## Computed gap between filled and empty levels and outward shift of the neighbours of point defects in crystals that contain oxygen

The table below lists the gap between filled and empty levels and outward shift of the neighbours of 9 point defects in crystals that contain oxygen. All values were calculated with PBE in VASP 6.6.1.

```
crystal	crystal structure	defect	gap between filled and empty levels (eV)	mean outward shift of neighbours (Å)
TiSnPb2O6	Pmm2	O vacancy (next to 2 Sn), cell of 29 atoms	1.172	-0.19
AlGaIn2O6	Cm	Al-on-In antisite (6-fold site), cell of 30 atoms	1.378	-0.15
MgZn3O4	Pm-3m	Mg-on-Zn antisite, cell of 32 atoms	1.136	-0.03
LiNbGeO5	Pnma	Li-on-Nb antisite, cell of 32 atoms	0.000	0.01
NaInSO	Pmm2	In-on-Na antisite, cell of 32 atoms	0.531	0.01
Mg4SiGeO8	P3m1	Si-on-Mg antisite (site 1 of 2), cell of 28 atoms	1.077	0.12
LiNbMnO4	P4_322	Li vacancy, cell of 27 atoms	0.000	0.13
NaO	P-62m	Na vacancy (site 2 of 2), cell of 35 atoms	0.000	0.16
MnO	R-3m	Mn vacancy, cell of 27 atoms	0.000	0.26
```

As a rule, crystals with a larger outward shift of the neighbours have a smaller gap between filled and empty levels, though the tendency is not strict. One exception is the Si-on-Mg antisite in Mg4SiGeO8. Its outward shift of the neighbours is larger than that of the Li-on-Nb antisite in LiNbGeO5 (0.12 Å against 0.01 Å), yet its gap between filled and empty levels is larger (1.077 eV against 0.000 eV).